Below you will find 11 crystals of 5 elements. Their density, mean nearest-neighbour distance and formation energy were calculated with PET-OMat-S, and UPET 0.3.1 was the program used.

| crystal | structure | density (g/cm³) | mean nearest-neighbour distance (Å) | formation energy (eV/atom) |
|---|---|---|---|---|
| Ag2As2TeSe2S3 | Cm | 4.4 | 2.4212 | 0.02 |
| Li2Ag2Sn2Sb3As | Fmm2 | 5.5 | 2.7157 | -0.16 |
| Al2In3AsP2N2 | Pm | 4.7 | 2.2116 | -0.22 |
| Al5In3Sb4As2P2 | Cm | 4.4 | 2.5466 | -0.23 |
| Ag2HgSnSe2S2 | C2 | 5.8 | 2.5472 | -0.24 |
| AlGaIn2As3P | Pm | 4.7 | 2.4833 | -0.32 |
| NaSc3HgSb3As | R3m | 4.6 | 2.7782 | -0.35 |
| Sc2AlGa4InAs8 | Pm | 4.5 | 2.5191 | -0.42 |
| Zn3Pb3TeSe3S2 | P31m | 5.7 | 2.5668 | -0.48 |
| Mg2ZnCd4HgTe8 | Imm2 | 5.3 | 2.7943 | -0.52 |
| Na2Li2ScNbN4 | Pm | 3.5 | 2.0979 | -0.78 |

Next, look at formation energy against mean nearest-neighbour distance. Here the values do not follow any clear pattern. A quick scan shows that the formation energy ranges from -0.78 eV/atom for Na2Li2ScNbN4 up to 0.02 eV/atom for Ag2As2TeSe2S3.